Results for nitrogen vacancies in crystals that contain nitrogen: maximum atomic spin moment and gap between filled and empty levels

Each row of the table is one of 7 nitrogen vacancies in crystals that contain nitrogen. The columns hold maximum atomic spin moment and gap between filled and empty levels, and these were computed in VASP with LAK. A different method, r2SCAN, was used to relax the structures first.

```
crystal     crystal structure                                               defect  max. spin moment of an atom (μB)  gap between filled and empty levels (eV)
Si2N2O                 Cmc2_1                          N vacancy, cell of 29 atoms                             0.198                                     1.600
Si2Ge3SnN8                 Pm            N vacancy (site 1 of 8), cell of 27 atoms                             0.205                                     0.152
GaAlN2                    R3m  N vacancy (next to 3 Al and 1 Ga), cell of 27 atoms                             0.221                                     0.626
Si3Ge3N8                   C2            N vacancy (site 4 of 4), cell of 27 atoms                             0.249                                     0.715
Si2GeN4                    P1           N vacancy (site 6 of 16), cell of 27 atoms                             0.252                                     0.827
AlBN2                    P3m1            N vacancy (next to 1 B), cell of 35 atoms                             0.308                                     1.459
Hf3Si3N8                   C2            N vacancy (site 4 of 4), cell of 27 atoms                             0.357                                     0.727
```

The gap between filled and empty levels does not follow the maximum atomic spin moment in any obvious way. Neither one rises or falls with the other across the table. The maximum atomic spin moment is largest for the N vacancy in Hf3Si3N8 (0.357 μB) and smallest for the N vacancy in Si2N2O (0.198 μB).